# Calculation results for crystals that contain chromium, maximum atomic spin moments

Calculations with HSE06 in VASP 6.6.1 gave the maximum atomic spin moments of 7 crystals that contain chromium. These values are collected in the table. Before these calculations, the structures had been relaxed with PBE+D3(BJ). The mean atomic mass was worked out from the formula. The calculations did not produce it.

```
crystal  structure  mean atomic mass (u)  max. spin moment of an atom (μB)
CrSiTe3        R-3                 92.58                             3.396
CrGeTe3        R-3                101.49                             3.397
CrBr2         C2/m                 70.60                             3.796
CrI2          P2_1                101.93                             3.798
CrBr2       rutile                 70.60                             3.813
CrI2        Cmc2_1                101.93                             3.829
CrBr2    CdI2 type                 70.60                             3.860
```

For CrBr2 (CdI2 type), the maximum atomic spin moment is 3.860 μB. No other crystal here reaches that. At the other end stands CrSiTe3, with 3.396 μB. No clear trend links the mean atomic mass to the maximum atomic spin moment in these crystals. The maximum atomic spin moment is almost equal for CrBr2 (C2/m) (3.796 μB) and CrI2 (P2_1) (3.798 μB). The mean atomic mass is not: 70.60 u for CrBr2 (C2/m), 101.93 u for CrI2 (P2_1).